For 9 mercury-doped crystals, the substitution energy and distance to the site's neighbours were calculated with PET-OMat-S, using UPET. The table collects the results.

```
crystal,crystal structure,defect,substitution energy (eV),mean distance to neighbours (Å)
Al5Co2,P6_3/mmc,"Hg-doped, cell of 28 atoms",2.2,2.693
Li2TaNbO6,R3,"Hg-doped, cell of 40 atoms",4.9,2.458
AlB2P3,Cmc2_1,"Hg-doped, cell of 72 atoms",2.1,2.477
AlBSb2,R3m,"Hg-doped, cell of 28 atoms",0.8,2.733
InTe,–,"Hg-doped, sheet, cell of 36 atoms",0.7,2.892
GaSb,zinc blende,"Hg-doped, cell of 32 atoms",0.7,2.792
K2NaAlF6,Fm-3m,"Hg-doped, cell of 40 atoms",10.5,2.213
Cu3Au,Cu3Au type,"Hg-doped, cell of 32 atoms",0.8,2.698
NbAl2Ni,I-4m2,"Hg-doped, cell of 36 atoms",1.7,2.824
```

As a rule, though not without exceptions, a larger distance to the site's neighbours goes with a lower substitution energy in this table. Compare Hg-doped NbAl2Ni with Hg-doped AlBSb2: a larger distance to the site's neighbours for Hg-doped NbAl2Ni (2.824 Å against 2.733 Å) comes with a higher substitution energy (1.7 eV against 0.8 eV).